## Calculated Fermi velocity and density of states near the Fermi level for crystals of space group P3m1

The following table covers 10 crystals of space group P3m1 and gives their Fermi velocity and density of states near the Fermi level as calculated with PBEsol in VASP 6.6.1. The crystal structures come from an earlier relaxation with PBE. The formula alone sets the mean atomic mass, so this column is not a calculated result.

```
crystal  mean atomic mass (u)  mean Fermi velocity (×10⁵ m/s)  DOS within 0.2 eV of the Fermi level (states/eV per atom)
SiGe2C                   46.3                           4.151                                                        0.2
AlGaSbN                  58.1                           8.608                                                        0.2
VWC                      82.3                           4.893                                                        0.5
TiInAs2                  78.1                           1.828                                                        0.7
Hg2BiBr                 172.5                           6.063                                                        0.4
FeCuSe2                  69.3                           1.924                                                        1.1
TiMoC                    51.9                           2.003                                                        0.7
NbWC                     96.3                           6.230                                                        0.4
TaWC                    125.6                           6.575                                                        0.3
PtTeSe                  133.9                           4.909                                                        0.3
```

Crystals with a higher Fermi velocity mostly have a lower density of states near the Fermi level. One exception is NbWC compared with SiGe2C. Its Fermi velocity is higher (6.230 ×10⁵ m/s against 4.151 ×10⁵ m/s), while its density of states near the Fermi level is higher (0.4 states/eV per atom against 0.2 states/eV per atom). The density of states near the Fermi level decreases step by step along VWC 0.5 states/eV per atom, NbWC 0.4 states/eV per atom, TaWC 0.3 states/eV per atom, where only one element moves down its group.